### Outward shift of the neighbours, defect formation energy and maximum shift of a host atom of point defects in crystals that contain tellurium

What follows are the calculated outward shift of the neighbours, defect formation energy and maximum shift of a host atom of 8 point defects in crystals that contain tellurium. The method was rev-vdW-DF2, and the program was VASP.

| crystal | crystal structure | defect | mean outward shift of neighbours (Å) | defect formation energy (eV) | max. shift of a host atom (Å) |
|---|---|---|---|---|---|
| NbMoTe4 | P-6m2 | Te vacancy (next to 3 Nb), cell of 23 atoms | 0.3 | 2.1 | 0.4 |
| ScGe2SbTe5 | P3m1 | Te-on-Ge antisite (site 1 of 2), cell of 36 atoms | 0.1 | 1.5 | 0.2 |
| WMoTe3S | P3m1 | Te vacancy (site 3 of 3), cell of 23 atoms | 0.0 | 2.6 | 0.1 |
| WMoTe2SeS | P3m1 | Mo vacancy (next to 3 Se and 3 Te), cell of 35 atoms | 0.0 | 3.9 | 0.2 |
| WMoTe2S2 | P3m1 | Mo vacancy, cell of 23 atoms | 0.0 | 3.9 | 0.2 |
| WTe2 | P6_3/mmc | W vacancy, cell of 23 atoms | -0.1 | 2.2 | 0.3 |
| WMoTeSe3 | P3m1 | W-on-Se antisite (site 3 of 3), cell of 24 atoms | -0.1 | 5.6 | 0.1 |
| Al2Te3 | R3 | Te vacancy (site 1 of 4), cell of 29 atoms | -0.4 | 0.7 | 0.5 |

The defect formation energy spans a range from 0.7 eV for the Te vacancy in Al2Te3 to 5.6 eV for the W-on-Se antisite in WMoTeSe3. Look down the table, and a pattern appears. A larger maximum shift of a host atom generally goes with a lower defect formation energy. Compare the W vacancy in WTe2 with the Te-on-Ge antisite in ScGe2SbTe5. The maximum shift of a host atom is 0.3 Å for the W vacancy in WTe2 and 0.2 Å for the Te-on-Ge antisite in ScGe2SbTe5. The defect formation energy is 2.2 eV for the W vacancy in WTe2 and 1.5 eV for the Te-on-Ge antisite in ScGe2SbTe5. So the W vacancy in WTe2 has the larger maximum shift of a host atom but the higher defect formation energy. Among the crystals, 5 contain tungsten. Their mean defect formation energy is 3.6 eV, compared with 1.4 eV for the others.